For 14 elemental crystals, the following table gives the bulk modulus, shear modulus and mean nearest-neighbour distance as calculated with MEAM in LAMMPS 22 Jul 2025.

| crystal | structure | bulk modulus (GPa) | shear modulus (GPa) | mean nearest-neighbour distance (Å) |
|---|---|---|---|---|
| Li | fcc | 13.02 | 5.62 | 3.11 |
| Li | R-3m | 13.50 | 5.41 | 3.11 |
| Mg | R-3m | 36.94 | 18.75 | 3.19 |
| Mg | bcc | 37.50 | 18.68 | 3.10 |
| Y | hcp | 44.94 | 23.10 | 3.57 |
| Zr | fcc | 95.71 | 40.44 | 3.21 |
| Cu | fcc | 142.30 | 51.51 | 2.55 |
| Pd | Fd-3m | 159.54 | 84.66 | 2.72 |
| Co | Fd-3m | 181.48 | 88.19 | 2.43 |
| Cr | bcc | 191.44 | 124.31 | 2.50 |
| Pd | fcc | 196.06 | 49.75 | 2.75 |
| Co | bcc | 196.86 | 79.22 | 2.43 |
| Ir | fcc | 371.75 | 225.01 | 2.72 |
| C | P6_3/mmc | 443.92 | 298.77 | 1.52 |

C has the highest bulk modulus in the table, 443.92 GPa, and Li (fcc) has the lowest, 13.02 GPa. In most cases, a crystal with a higher shear modulus also has a higher bulk modulus. Pd (Fd-3m) and Pd (fcc) go against this tendency: Pd (Fd-3m) has the higher shear modulus (84.66 GPa against 49.75 GPa), yet its bulk modulus is lower (159.54 GPa against 196.06 GPa). Another exception appears with Co (Fd-3m) and Co (bcc). The shear modulus of Co (Fd-3m) is higher, 88.19 GPa compared with 79.22 GPa for Co (bcc), but its bulk modulus (181.48 GPa) is lower than that of Co (bcc) (196.86 GPa).